## Crystals that contain arsenic: formation energy, effective hole mass and minimum direct gap

What follows are calculated formation energy, effective hole mass and minimum direct gap for 11 crystals that contain arsenic. I did the calculations in Quantum ESPRESSO 7.5 at the LDA level. Unlike the other columns, the mean atomic mass needs no calculation. The formula determines it.

\begin{tabular}{lrrrr}
\hline
crystal & mean atomic mass (u) & formation energy (eV/atom) & hole mass (mₑ) & minimum direct gap (eV) \\
\hline
AlIn4As2P3 (R3m) & 72.90 & -0.25 & 0.083 & 0.359 \\
GaIn2AsP2 (Imm2) & 72.71 & -0.26 & 0.093 & 0.484 \\
AlIn2As2P (Cm) & 72.91 & -0.30 & 0.115 & 0.644 \\
Al3In3As5P (P3m1) & 69.25 & -0.32 & 0.124 & 0.468 \\
GaBSbAs (R3m) & 69.30 & 0.07 & 0.151 & 0.804 \\
Al2In3AsP4 (R3m) & 59.72 & -0.33 & 0.186 & 0.756 \\
MgSiAs2 (Pna2\_1) & 50.56 & -0.30 & 0.278 & 1.520 \\
Al5AsP4 (R3m) & 33.37 & -0.57 & 0.354 & 2.215 \\
Al4AsP3 (P3m1) & 34.47 & -0.56 & 0.361 & 1.935 \\
InAsO4 (Cmcm) & 42.29 & -1.68 & 1.610 & 1.924 \\
VCd2AsO7 (C2/m) & 42.06 & -1.82 & 1.988 & 2.854 \\
\hline
\end{tabular}

The spread in effective hole mass is set by VCd2AsO7, at 1.988 mₑ, and AlIn4As2P3, at 0.083 mₑ. There is a loose tendency for crystals with a larger minimum direct gap to have a larger effective hole mass too.

One case that goes against this is Al5AsP4 and InAsO4: Al5AsP4 has the larger minimum direct gap of the two (2.215 eV against 1.924 eV), yet its effective hole mass of 0.354 mₑ is smaller than the 1.610 mₑ of InAsO4. I averaged the effective hole mass separately: 0.188 mₑ for the 7 crystals that contain phosphorus, and 1.007 mₑ for the rest. With a minimum direct gap of 1.935 eV, Al4AsP3 is close to InAsO4 at 1.924 eV. Their effective hole masses, though, are 0.361 mₑ and 1.610 mₑ.